## Crystals that contain manganese, calculated density of states near the Fermi level, net spin moment per atom and degree of spin polarisation near the Fermi level

The table below lists the density of states near the Fermi level, net spin moment per atom and degree of spin polarisation near the Fermi level of 9 crystals that contain manganese, calculated at the r2SCAN level with Quantum ESPRESSO. The crystal structures were relaxed beforehand with PBEsol. The mean atomic mass is derived from the formula, not from the calculations.

\begin{tabular}{lrrrrr}
\hline
crystal & structure & DOS within 0.2 eV of the Fermi level (states/eV per atom) & net moment per atom (μB) & mean atomic mass (u) & degree of spin polarisation (\%) \\
\hline
LaMnPO & P4/nmm & 0.380 & 0.82 & 60.2 & 6.86 \\
MnZn & CsCl type & 0.500 & 1.83 & 60.2 & 44.80 \\
MnNi & CsCl type & 0.521 & 2.36 & 56.8 & 42.78 \\
MnFeNiPd & P4mm & 0.553 & 2.03 & 69.0 & 56.20 \\
Mn3P4 & Immm & 0.554 & 1.25 & 41.2 & 25.88 \\
NbMnSi & P-62m & 0.603 & 0.97 & 58.6 & 10.33 \\
MnFe6Pt & P4/mmm & 0.626 & 2.62 & 73.1 & 61.58 \\
Mn3NiN & P4/mmm & 0.699 & 2.12 & 47.5 & 37.43 \\
Mn2NiO3 & P-3m1 & 1.129 & 1.61 & 36.1 & 32.97 \\
\hline
\end{tabular}

The largest net spin moment per atom belongs to MnFe6Pt (2.62 μB) and the smallest to LaMnPO (0.82 μB). On the whole, crystals with a higher degree of spin polarisation near the Fermi level also have a larger net spin moment per atom. MnZn and Mn3NiN are an exception: the degree of spin polarisation near the Fermi level of MnZn is higher (44.80 % against 37.43 %), but its net spin moment per atom of 1.83 μB is smaller than that of Mn3NiN (2.12 μB). MnFeNiPd and MnNi are a further exception: MnFeNiPd has the higher degree of spin polarisation near the Fermi level (56.20 % against 42.78 %), yet its net spin moment per atom, at 2.03 μB, is smaller than that of MnNi at 2.36 μB. Splitting the table, the 4 crystals that contain nickel give a mean net spin moment per atom of 2.03 μB and the others 1.50 μB.